Density and volume per atom computed for a set of crystals of space group P-6m2 that contain antimony

The table lists the density and volume per atom of 8 crystals of space group P-6m2 that contain antimony, calculated with r2SCAN+rVV10 in VASP. The mean atomic mass is given by the composition and needs no calculation.

\begin{tabular}{lrrr}
\hline
crystal & density (g/cm³) & mean atomic mass (u) & volume per atom (Å³) \\
\hline
In2Bi3Sb & 9.034 & 163.06 & 29.972 \\
ScPbSbBr2 & 4.062 & 106.74 & 43.633 \\
Cr2SbTe & 6.654 & 88.34 & 22.047 \\
CaZnGeSb2 & 4.919 & 84.32 & 28.464 \\
GaBSb2 & 4.801 & 81.01 & 28.019 \\
AlBSb2 & 3.912 & 70.33 & 29.850 \\
AlBSbN & 3.603 & 43.39 & 19.997 \\
Al2B2SbN3 & 3.519 & 29.92 & 14.117 \\
\hline
\end{tabular}

Most crystals with a higher mean atomic mass also show a larger volume per atom. Cr2SbTe and AlBSb2 are one exception to this tendency: Cr2SbTe has the higher mean atomic mass (88.34 u against 70.33 u), yet its volume per atom is smaller (22.047 Å³ against 29.850 Å³). Crystals that contain aluminium, 3 in number, have a mean volume per atom of 21.321 Å³, while the rest average 30.427 Å³.